For 6 crystals that contain selenium we calculated the minimum direct gaps with B3LYP in the unnamed plane-wave code, and the results are in the table below. We relaxed the structures with PBE+D3(BJ) first and then ran the calculations on them. The mean atomic mass column is taken from the formula rather than from the calculations.

\begin{tabular}{lrr}
\hline
crystal & minimum direct gap (eV) & mean atomic mass (u) \\
\hline
WTeSe (R3m) & 2.343 & 130 \\
HfPtSe2S2 (P2/m) & 1.939 & 99 \\
ZrPtSe2S2 (P2/m) & 1.840 & 85 \\
Al2GaIn9Te3Se9 (P31m) & 1.550 & 94 \\
PtSnSe2S2 (P2/m) & 1.545 & 89 \\
TiPtSe2S2 (P2/m) & 1.220 & 78 \\
\hline
\end{tabular}

There is a rough trend that the mean atomic mass is higher where the minimum direct gap is larger. ZrPtSe2S2 and Al2GaIn9Te3Se9 go the other way. Although the minimum direct gap of ZrPtSe2S2 (1.840 eV) is larger than that of Al2GaIn9Te3Se9 (1.550 eV), the mean atomic mass of ZrPtSe2S2 (85 u) is lower than that of Al2GaIn9Te3Se9 (94 u). Down the group, the minimum direct gap climbs step by step: TiPtSe2S2 1.220 eV, ZrPtSe2S2 1.840 eV, HfPtSe2S2 1.939 eV.

A word of caution: some of these crystals exist only on paper, and calculations of this kind can't tell us which ones can be made.